For this report I calculated the maximum zone-centre phonon frequency without LO shift, volume per atom, minimum optical phonon frequency and density of 9 crystals that contain indium, using r2SCAN in the unnamed code, and the results are gathered in the table below.

| crystal | max. phonon at Γ, no LO shift (cm⁻¹) | volume per atom (Å³) | min. optical phonon at Γ (cm⁻¹) | density (g/cm³) |
|---|---|---|---|---|
| InCuPd2 (I4/mmm) | 199.9 | 15.22 | 118.2 | 10.668 |
| ZrIn3N4 (Pm-3m) | 472.9 | 12.84 | 122.8 | 7.949 |
| In2O3 (R3m) | 612.1 | 13.42 | 93.8 | 6.868 |
| GaIn2SbAs2 (P-3m1) | 150.4 | 23.29 | 49.6 | 6.785 |
| Sc3In2N5 (C2/m) | 593.9 | 11.88 | 117.5 | 6.074 |
| In2PN (Pmn2_1) | 508.6 | 20.06 | 50.4 | 5.683 |
| AlIn4Sb3As2 (R3m) | 317.8 | 31.33 | 27.5 | 5.307 |
| AlGa2InAs4 (Amm2) | 352.9 | 24.17 | 51.0 | 4.989 |
| Al2InAs3 (P3m1) | 372.2 | 24.65 | 51.4 | 4.419 |

Broadly speaking, the volume per atom falls as the minimum optical phonon frequency rises, though there are some exceptions. Al2InAs3 and GaIn2SbAs2 are a case where the tendency fails, since Al2InAs3 has the higher minimum optical phonon frequency (51.4 cm⁻¹ compared with 49.6 cm⁻¹) but a volume per atom that is larger (24.65 Å³ compared with 23.29 Å³). Of the crystals in the table, AlIn4Sb3As2 has the largest volume per atom (31.33 Å³) and Sc3In2N5 has the smallest volume per atom (11.88 Å³). Whether each of these crystals can be made is not something this type of calculation can show, and some of them exist only on paper.